Computed values of shear modulus, Poisson's ratio, longitudinal speed of sound and density for crystals that contain zinc

Listed below are 10 crystals that contain zinc with their shear modulus, Poisson's ratio, longitudinal speed of sound and density, as computed with PET-OMat-S in UPET.

```
crystal              shear modulus (GPa)  Poisson's ratio  longitudinal speed of sound (km/s)  density (g/cm³)
Zn3Al5Au4 (P-42m)                      8           0.4554                               3.431            8.255
ZnIn2TeSe3 (Cm)                       16           0.2622                               3.110            5.160
MgZnCd2Te3S (P1)                      16           0.3225                               3.564            4.856
TiZnCu2Se2S2 (Ama2)                   17           0.3739                               4.309            4.607
Th2Zn (I4/mcm)                        25           0.3323                               3.059           10.791
ZnSiAsP (R3m)                         26           0.3313                               5.092            3.940
Ca2ZnGe3H2 (Pm)                       26           0.2619                               4.367            4.256
ZnCdP4 (F222)                         29           0.2419                               4.662            3.971
ZnAl3Pt12 (P4/mmm)                    70           0.3481                               4.184           17.147
MgZnGeSnN4 (P1)                       74           0.2666                               6.583            5.373
```

Of the crystals listed, MgZnGeSnN4 has the highest longitudinal speed of sound (6.583 km/s) and Th2Zn the lowest (3.059 km/s). A higher longitudinal speed of sound tends to accompany a higher shear modulus, though not in every case. Although MgZnCd2Te3S has a higher longitudinal speed of sound than Th2Zn (3.564 km/s and 3.059 km/s), its shear modulus of 16 GPa is lower than the 25 GPa of Th2Zn. Another exception concerns ZnSiAsP and ZnAl3Pt12. The longitudinal speed of sound of ZnSiAsP, 5.092 km/s, is higher than that of ZnAl3Pt12, 4.184 km/s, yet the shear modulus of ZnSiAsP, 26 GPa, is lower than that of ZnAl3Pt12, 70 GPa.